## Computed values of lattice parameter a and shear modulus for crystals with the cubic perovskite structure

The following values of lattice parameter a and shear modulus were obtained from PBEsol calculations in VASP 6.6.1 for 14 crystals with the cubic perovskite structure.

| crystal | a (Å) | shear modulus (GPa) |
|---|---|---|
| CsPbI3 | 6.26 | 7.4 |
| CsHgBr3 | 5.55 | 10.2 |
| CsGeBr3 | 5.46 | 14.8 |
| BaLiCl3 | 4.79 | 23.6 |
| CaZrO3 | 4.10 | 87.4 |
| RbMgF3 | 4.05 | 46.6 |
| NbPbO3 | 4.04 | 34.2 |
| BaGeO3 | 3.93 | 117.4 |
| SrRuO3 | 3.91 | 79.8 |
| TiSnO3 | 3.90 | 92.8 |
| SrVO3 | 3.82 | 119.3 |
| SrGeO3 | 3.81 | 127.3 |
| LaAlO3 | 3.77 | 140.7 |
| CaGeO3 | 3.74 | 125.4 |

Among these crystals, the shear modulus of LaAlO3 is the highest, at 140.7 GPa. That of CsPbI3 is the lowest, at 7.4 GPa. The lattice parameter a broadly runs against the shear modulus: where the shear modulus is higher, the lattice parameter a is mostly smaller.

An exception is found in CaZrO3 and NbPbO3: although the shear modulus of CaZrO3 is higher (87.4 GPa against 34.2 GPa), its lattice parameter a is larger than that of NbPbO3 (4.10 Å against 4.04 Å). Among the crystals listed, 9 contain oxygen. Their mean shear modulus is 102.7 GPa, compared with 20.5 GPa for the rest. For CaGeO3 125.4 GPa, SrGeO3 127.3 GPa, BaGeO3 117.4 GPa, where one element is replaced by the next one down its group, the shear modulus does not follow a single direction.